Table of band gaps for crystals of three elements

For 11 crystals of three elements I calculated the band gaps with PBEsol+D3 in GPAW. The results are in the table that follows. The geometries come from an earlier relaxation with PBE. Mean atomic mass is fixed by the formula, so it is not a result of these calculations.

| crystal | structure | band gap (eV) | mean atomic mass (u) |
|---|---|---|---|
| AlInBi2 | Pmmm | 0.00 | 139.9 |
| LiBiSe3 | R-3c | 0.00 | 90.6 |
| GaAlSb2 | P-4m2 | 0.32 | 85.1 |
| InCuSe2 | I-42d | 0.00 | 84.1 |
| GaInAs2 | R3m | 0.00 | 83.6 |
| AlGa5As6 | P3m1 | 0.31 | 68.8 |
| AlCu2Ag | Cmmm | 0.00 | 65.5 |
| GaIn2P3 | P3m1 | 0.40 | 65.4 |
| Al4Sb3P | Amm2 | 0.28 | 63.0 |
| GeSnO4 | I4_1md | 0.69 | 42.6 |
| SiGeO4 | P2_1/c | 2.45 | 27.5 |

The data show an inverse link between mean atomic mass and band gap, although some crystals may not follow it. One exception is GaAlSb2: its mean atomic mass is higher than that of AlCu2Ag (85.1 u against 65.5 u), yet its band gap is larger (0.32 eV against 0.00 eV).